What follows are the calculated outward shift of the neighbours and maximum shift of a host atom of 10 point defects in crystals that contain silicon. The method was Tersoff, and the program was LAMMPS.

\begin{tabular}{lrrrr}
\hline
crystal & crystal structure & defect & mean outward shift of neighbours (Å) & max. shift of a host atom (Å) \\
\hline
Si & R-3 & Si vacancy (site 1 of 2), cell of 31 atoms & 0.282 & 0.56 \\
Si3Ge4 & R3m & Si vacancy (site 2 of 6), cell of 41 atoms & 0.182 & 0.27 \\
Si9Ge & Imm2 & Si vacancy (site 5 of 5), cell of 29 atoms & 0.174 & 0.24 \\
Si3Ge & P3m1 & Si vacancy (site 7 of 9), cell of 47 atoms & 0.171 & 0.18 \\
SiGe3 & C2/m & Ge vacancy (site 6 of 6), cell of 31 atoms & 0.104 & 0.16 \\
SiGe7 & P-4m2 & Ge vacancy (site 3 of 4), cell of 31 atoms & 0.096 & 0.10 \\
SiC & Amm2 & Si vacancy (next to 3 C), +3\% biaxial strain in the (001) plane, cell of 31 atoms & 0.073 & 0.11 \\
Si7C & C2/m & Si vacancy (site 1 of 7), cell of 31 atoms & 0.064 & 0.47 \\
Si13Ge3 & Pm & Ge-on-Si antisite (site 12 of 13), cell of 32 atoms & 0.031 & 0.04 \\
Si2Ge & Cm & Si-on-Ge antisite (site 3 of 3), cell of 36 atoms & -0.034 & 0.03 \\
\hline
\end{tabular}

The Si vacancy in Si has the largest outward shift of the neighbours in the table. The smallest belongs to the Si-on-Ge antisite in Si2Ge. There is a clear tendency here. The outward shift of the neighbours is usually larger when the maximum shift of a host atom is larger. The Si vacancy in Si7C and the Si vacancy in Si3Ge break the pattern. The maximum shift of a host atom of the Si vacancy in Si7C, 0.47 Å, is larger than the 0.18 Å of the Si vacancy in Si3Ge. Even so, its outward shift of the neighbours is smaller: 0.064 Å against 0.171 Å.